The table below lists the mean nearest-neighbour distance, Debye temperature and extinction coefficient at 589 nm of 6 crystals that contain tin, all calculated with r2SCAN in VASP.

| crystal | structure | mean nearest-neighbour distance (Å) | elastic Debye temperature (K) | extinction coefficient at 589 nm |
|---|---|---|---|---|
| TiSnO3 | P4mm | 1.954 | 377.58 | 0.000 |
| Ti2SnPbO6 | I4mm | 1.970 | 362.87 | 0.000 |
| SnPbO3 | cubic perovskite | 2.202 | 446.05 | 0.000 |
| BaSnO3 | cubic perovskite | 2.239 | 516.77 | 0.089 |
| Mg2SiSnAs4 | I-4 | 2.457 | 300.76 | 0.320 |
| Ca3SnO | Pm-3m | 2.614 | 429.14 | 0.871 |

Taken as a whole, the entries with a larger mean nearest-neighbour distance also show a higher extinction coefficient at 589 nm in most cases.